Transverse speed of sound and formation energy for a set of crystals that contain tellurium

Calculated with PBEsol in the unnamed code, the transverse speed of sound and formation energy of 14 crystals that contain tellurium are collected in the table below.

```
crystal       structure  transverse speed of sound (km/s)  formation energy (eV/atom)
Ge3TeSe2           C2/c                               2.7                       -0.17
Zn6TeSe5           P3m1                               2.2                       -0.60
ZnAlSbTe            R3m                               2.3                       -0.25
Mg2Zn5Te6S          R3m                               1.9                       -0.53
AlGa3GeSb2Te         Cm                               2.4                       -0.13
AlAuTe2           I-42d                               1.7                       -0.23
Zn2Cd3Te5           R3m                               1.7                       -0.37
InTlTeS4            I-4                               1.5                       -0.23
Cu2GeTe3           Imm2                               2.0                       -0.05
Al2HgTe4          P-42m                               1.7                       -0.33
CdAu2SiTe4        I-42m                               1.5                       -0.07
Mg2Cd2TeS3           Pm                               2.0                       -0.88
MgZn5Te6           Pmm2                               2.0                       -0.46
BeCu2GeTe3Se         P1                               2.3                       -0.18
```

The highest formation energy in the table belongs to Cu2GeTe3 (-0.05 eV/atom), the lowest to Mg2Cd2TeS3 (-0.88 eV/atom). In this set, knowing the formation energy of a crystal says little about its transverse speed of sound. Averaged over the 3 crystals that contain magnesium, the formation energy is -0.62 eV/atom, against -0.24 eV/atom for the rest.